## Calculated change in volume per atom and substitution energy for point defects in crystals that contain palladium

Using SevenNet 0.13.0 and SevenNet-0, I worked out the change in volume per atom and substitution energy of 9 point defects in crystals that contain palladium. The results are gathered in the table.

```
crystal     crystal structure                      defect  change in volume (%)  substitution energy (eV)
PdTe2               CdI2 type  Br-doped, cell of 27 atoms                   0.6                     -0.15
PdSi                    P2_13  As-doped, cell of 32 atoms                   1.0                      0.54
PdPt3Si3Ge                 Pm  Al-doped, cell of 32 atoms                   0.1                     -0.84
ScPd3              Cu3Au type  Al-doped, cell of 32 atoms                   0.0                     -0.52
Pd                        fcc  Ag-doped, cell of 27 atoms                   0.5                     -0.05
ZnBe4Pd                 F-43m  In-doped, cell of 24 atoms                   3.3                      1.04
PdTe                NiAs type  Ag-doped, cell of 32 atoms                   1.0                      0.73
Ag2PdO2                  Immm  Li-doped, cell of 35 atoms                  -1.0                     -2.08
In3Pd2                  P-3m1  Pt-doped, cell of 30 atoms                   0.0                     -0.01
```

The changes in volume per atom range from -1.0 % for Li-doped Ag2PdO2 up to 3.3 % for In-doped ZnBe4Pd. Crystals with a higher substitution energy mostly turn out to have a larger change in volume per atom as well. Pt-doped In3Pd2 and Br-doped PdTe2 break the pattern. With -0.01 eV, Pt-doped In3Pd2 has the higher substitution energy (against -0.15 eV for Br-doped PdTe2), while its change in volume per atom of 0.0 % is smaller than the 0.6 % of Br-doped PdTe2. I treat the defects as neutral and quote their energies for atoms exchanged with the pure elements.